# Crystals that contain gallium: formation energy and band gap

For 11 crystals that contain gallium, the formation energy and band gap were calculated with PBE using Quantum ESPRESSO, and the results are collected below. The mean atomic mass in the table is not a calculated result. It follows directly from the formula.

```
crystal        structure  mean atomic mass (u)  formation energy (eV/atom)  band gap (eV)
ScGaSnO5            P2/m                    39                     -2.2917            2.1
AlGa5Sb5P             Cm                    85                     -0.1636            0.0
NaGaO2            Pna2_1                    31                     -1.8497            2.9
Ga3InBi3P            R3m                   123                     -0.0115            0.0
Ga2In2SbP3            Pm                    73                     -0.1927            0.0
ScGa2InN4           Pmmm                    44                     -0.2998            0.0
Al3Ga3As4P2       Pmn2_1                    54                     -0.4419            1.3
Al4Ga3InAs2P6         Cm                    48                     -0.4619            1.3
Ga3In3Sb4P2           Cm                    92                     -0.1531            0.0
Ga2AsN               R3m                    57                     -0.0504            0.0
Ga2AuPb2            Aea2                   150                     -0.0536            0.0
```

Ga3InBi3P has the highest formation energy in the table, at -0.0115 eV/atom, and ScGaSnO5 the lowest, at -2.2917 eV/atom. A higher mean atomic mass tends to come with a higher formation energy in this table. It does not hold for AlGa5Sb5P and Ga2AsN. Here the crystal with the higher mean atomic mass, AlGa5Sb5P (85 u against 57 u), is also the one whose formation energy is lower (-0.1636 eV/atom against -0.0504 eV/atom). On average, the formation energy comes to -0.2374 eV/atom for the 6 crystals that contain phosphorus and to -0.9090 eV/atom for the remaining ones.

The band gaps here come from PBE, which usually gives smaller values than experiment. Calculations of this kind do not show whether all of these crystals can actually be made, and some of them exist only on paper.